# Elastic constant C12, maximum zone-centre phonon frequency without LO shift and lattice parameter a, calculated for crystals with the spinel structure that contain selenium

This brief covers 8 crystals with the spinel structure that contain selenium. Their elastic constant C12, maximum zone-centre phonon frequency without LO shift and lattice parameter a were calculated with MACE-MPA-0, run in MACE.

| crystal | C12 (GPa) | max. phonon at Γ, no LO shift (cm⁻¹) | a (Å) |
|---|---|---|---|
| LiTi2Se4 | 37 | 345.8 | 10.74 |
| CaY2Se4 | 42 | 206.2 | 12.07 |
| ZnFe2Se4 | 44 | 245.0 | 10.24 |
| CaFe2Se4 | 50 | 233.0 | 10.76 |
| V2ZnSe4 | 56 | 235.2 | 10.64 |
| CaMn2Se4 | 59 | 242.4 | 11.21 |
| CaNi2Se4 | 59 | 233.0 | 10.82 |
| ZnCo2Se4 | 66 | 286.6 | 10.23 |

Of all the entries, ZnCo2Se4 has the highest elastic constant C12, at 66 GPa. The lowest elastic constant C12, 37 GPa, is found for LiTi2Se4. No clear link between the elastic constant C12 and the lattice parameter a appears in these data.